Point defects in crystals that contain sulfur: defect formation energy and gap between filled and empty levels

For 14 point defects in crystals that contain sulfur we ran PBEsol calculations in Quantum ESPRESSO 7.5. The table shows the resulting defect formation energy and gap between filled and empty levels.

| crystal | crystal structure | defect | defect formation energy (eV) | gap between filled and empty levels (eV) |
|---|---|---|---|---|
| Mg2Zn4Te3S3 | P3m1 | Mg vacancy (site 2 of 2), cell of 35 atoms | 4.173 | 0.00 |
| Be3CdSe3S | R3m | Se-on-S antisite, cell of 32 atoms | 0.414 | 2.54 |
| Mg2ZnCdS4 | R3m | S vacancy (next to 3 Mg and 1 Zn), cell of 31 atoms | 3.916 | 1.45 |
| Hg2SeS | P3m1 | Hg vacancy (next to 3 S and 1 Se), cell of 35 atoms | 2.013 | 0.00 |
| MgS | wurtzite | O interstitial, +1.6% biaxial strain in the (0001) plane, cell of 37 atoms | -0.754 | 2.77 |
| HfS2 | – | S vacancy, sheet, cell of 35 atoms | -0.254 | 0.00 |
| Na4Ag4Te2SeS | I4mm | Se-on-Ag antisite, cell of 24 atoms | 1.070 | 0.00 |
| MgZn3Se2S2 | Amm2 | Se-on-Mg antisite, cell of 32 atoms | 4.237 | 0.93 |
| ZnS | wurtzite | Li interstitial, cell of 37 atoms | 1.079 | 0.00 |
| Ge2SnS3 | P3m1 | Ge vacancy (site 2 of 2), cell of 23 atoms | 0.436 | 0.00 |
| MoS2 | – | S vacancy, sheet, cell of 35 atoms | 3.080 | 1.04 |
| As2S3 | – | S vacancy (site 1 of 6), sheet, cell of 19 atoms | 0.539 | 1.99 |
| Pb2TeS | R-3m | S vacancy, cell of 27 atoms | 2.095 | 0.24 |
| Cd4Te2SeS | R3m | Cd vacancy (next to 1 S and 3 Se), cell of 31 atoms | 2.913 | 0.00 |

Sorting by gap between filled and empty levels does not bring any clear order into defect formation energy for this set.